Distance to the site's neighbours, substitution energy, maximum atomic spin moment and gap between filled and empty levels for nitrogen-doped crystals that contain oxygen

For 11 nitrogen-doped crystals that contain oxygen, the distance to the site's neighbours, substitution energy, maximum atomic spin moment and gap between filled and empty levels below were calculated with PBE using VASP.

<table>
<tr><th>crystal</th><th>crystal structure</th><th>defect</th><th>mean distance to neighbours (Å)</th><th>substitution energy (eV)</th><th>max. spin moment of an atom (μB)</th><th>gap between filled and empty levels (eV)</th></tr>
<tr><td>LiO</td><td>P6_3/mmc</td><td>N-doped, cell of 32 atoms</td><td>1.43</td><td>3.4</td><td>0.426</td><td>0.0</td></tr>
<tr><td>SnSiO4</td><td>P2_1</td><td>N-doped, cell of 24 atoms</td><td>1.78</td><td>4.8</td><td>0.545</td><td>0.9</td></tr>
<tr><td>GaInO3</td><td>P6_3/mmc</td><td>N-doped, cell of 30 atoms</td><td>1.96</td><td>4.1</td><td>0.565</td><td>1.1</td></tr>
<tr><td>ZrHf2TiO8</td><td>Pmm2</td><td>N-doped, cell of 24 atoms</td><td>1.97</td><td>5.3</td><td>0.516</td><td>0.7</td></tr>
<tr><td>SiSn3O8</td><td>Cmmm</td><td>N-doped, cell of 24 atoms</td><td>2.04</td><td>4.3</td><td>0.575</td><td>1.0</td></tr>
<tr><td>AlInCdO4</td><td>Imma</td><td>N-doped, cell of 28 atoms</td><td>2.12</td><td>5.0</td><td>0.408</td><td>0.0</td></tr>
<tr><td>MgZnO2</td><td>R-3m</td><td>N-doped, cell of 28 atoms</td><td>2.14</td><td>5.1</td><td>0.332</td><td>0.0</td></tr>
<tr><td>La2Hf2O7</td><td>Fd-3m</td><td>N-doped, cell of 44 atoms</td><td>2.35</td><td>6.0</td><td>0.432</td><td>0.0</td></tr>
<tr><td>La2Zr2O7</td><td>Fd-3m</td><td>N-doped, cell of 44 atoms</td><td>2.36</td><td>6.0</td><td>0.441</td><td>0.0</td></tr>
<tr><td>Y2O3</td><td>P-3m1</td><td>N-doped, +1% biaxial strain in the (0001) plane, cell of 30 atoms</td><td>2.61</td><td>5.2</td><td>0.509</td><td>0.3</td></tr>
<tr><td>La2O3</td><td>P-3m1</td><td>N-doped, +1% biaxial strain in the (0001) plane, cell of 30 atoms</td><td>2.78</td><td>5.3</td><td>0.531</td><td>0.4</td></tr>
</table>

The distance to the site's neighbours ranges from 1.43 Å for N-doped LiO to 2.78 Å for N-doped La2O3. The substitution energy mostly follows the distance to the site's neighbours, being higher in crystals whose distance to the site's neighbours is larger. Against this, N-doped MgZnO2 has a larger distance to the site's neighbours than N-doped ZrHf2TiO8 (2.14 Å against 1.97 Å) but a lower substitution energy (5.1 eV against 5.3 eV). N-doped Y2O3 is also an exception: its distance to the site's neighbours is larger than that of N-doped La2Hf2O7 (2.61 Å against 2.35 Å), yet its substitution energy, 5.2 eV, is lower than the 6.0 eV of N-doped La2Hf2O7. N-doped GaInO3 and N-doped ZrHf2TiO8 are close in distance to the site's neighbours, at 1.96 Å and 1.97 Å, yet far apart in substitution energy, at 4.1 eV and 5.3 eV.

The energies given are for neutral defects, taking the pure elements as the source and sink of exchanged atoms.